### Calculated defect formation energy, density of states near the Fermi level, outward shift of the neighbours and maximum shift of a host atom for point defects in crystals that contain vanadium

The table lists the defect formation energy, density of states near the Fermi level, outward shift of the neighbours and maximum shift of a host atom of 9 point defects in crystals that contain vanadium, calculated with PBEsol in the unnamed plane-wave code.

| crystal | crystal structure | defect | defect formation energy (eV) | DOS within 0.4 eV of the Fermi level (states/eV per atom) | mean outward shift of neighbours (Å) | max. shift of a host atom (Å) |
|---|---|---|---|---|---|---|
| VMoB4 | Pmmm | V-on-Mo antisite, cell of 24 atoms | −1.40 | 0.44 | −0.031 | 0.0 |
| TaNbVN3 | P-6 | Nb vacancy, cell of 35 atoms | 4.56 | 0.27 | 0.009 | 0.0 |
| Nb2VSi6 | C222 | V-on-Si antisite (next to 2 Nb, 5 Si and 3 V), cell of 36 atoms | 1.62 | 0.40 | −0.009 | 0.1 |
| VIr3 | Cu3Au type | Ir-on-V antisite, cell of 32 atoms | 3.03 | 0.74 | 0.016 | 0.0 |
| Ta3V3B4 | P2/m | B vacancy (site 1 of 2), cell of 29 atoms | 3.09 | 0.45 | 0.118 | 0.1 |
| TaNb3V2C6 | C2/m | V-on-Nb antisite (site 1 of 2), cell of 36 atoms | 0.39 | 0.43 | −0.049 | 0.1 |
| NbVC2 | P-6m2 | Nb-on-V antisite, cell of 36 atoms | −0.07 | 0.79 | 0.067 | 0.1 |
| TiVO4 | P-42_1m | V-on-Ti antisite, cell of 24 atoms | 1.94 | 0.40 | −0.033 | 0.1 |
| V15Ru | Pm-3m | V vacancy (site 4 of 4), cell of 31 atoms | 2.73 | 1.38 | −0.111 | 0.1 |

The highest density of states near the Fermi level belongs to the V vacancy in V15Ru, the lowest to the Nb vacancy in TaNbVN3. Knowing the maximum shift of a host atom of a crystal in this table says little about its density of states near the Fermi level. Mean density of states near the Fermi level: 0.38 states/eV per atom for the 3 crystals that contain tantalum, 0.69 states/eV per atom for the rest.